### Net spin moment per atom and work function across a set of films with (100) faces

In SIESTA 5.4.2, with AM05, the net spin moment per atom and work function were calculated for 16 films with (100) faces, and the table reports the results. Structures used here come from an earlier relaxation with PBEsol.

\begin{tabular}{lrrrr}
\hline
crystal & crystal structure & film & net moment per atom (μB) & work function (eV) \\
\hline
Fe4Ni(100) & C2/m & 5.7 Å & 2.3 & 3.8 \\
Fe3Ni2(100) & C2/m & 11.3 Å & 1.8 & 4.3 \\
CoRh(100) & – & 8 Å, Co at the surface & 1.2 & 4.9 \\
RbMnTe2(100) & I-4m2 & 6.5 Å & 1.0 & 3.5 \\
CoNiRh2(100) & – & 8 Å, Ni at the surface & 0.9 & 5.0 \\
Ba2Mn2Se2OF2(100) & I4/mmm & 8.5 Å & 0.9 & 2.5 \\
CoCu(100) & C2/m & 16.2 Å & 0.8 & 4.8 \\
NbMnO4(100) & I-4m2 & 5.8 Å & 0.7 & 5.6 \\
Nb2MnCrP2(100) & Pmn2\_1 & 7.0 Å & 0.5 & 3.8 \\
AlCoRh2(100) & – & 8 Å, Al at the surface & 0.5 & 4.7 \\
LaFeGe3(100) & I4mm & 4.3 Å & 0.5 & 3.8 \\
NbCrO4(100) & I-4m2 & 5.8 Å & 0.5 & 4.4 \\
Ta2FeO6(100) & P4\_2/mnm & 9.6 Å & 0.4 & 5.0 \\
CoRh2Ru(100) & – & 8 Å, Ru at the surface & 0.4 & 5.2 \\
FeP(100) & Pnma & 10.2 Å & 0.4 & 4.8 \\
LaMnSi(100) & P4/nmm & 8.0 Å & 0.3 & 2.5 \\
\hline
\end{tabular}

For these crystals, knowing the net spin moment per atom says little about the work function. The net spin moment per atom ranges from 0.3 μB for LaMnSi(100) to 2.3 μB for Fe4Ni(100).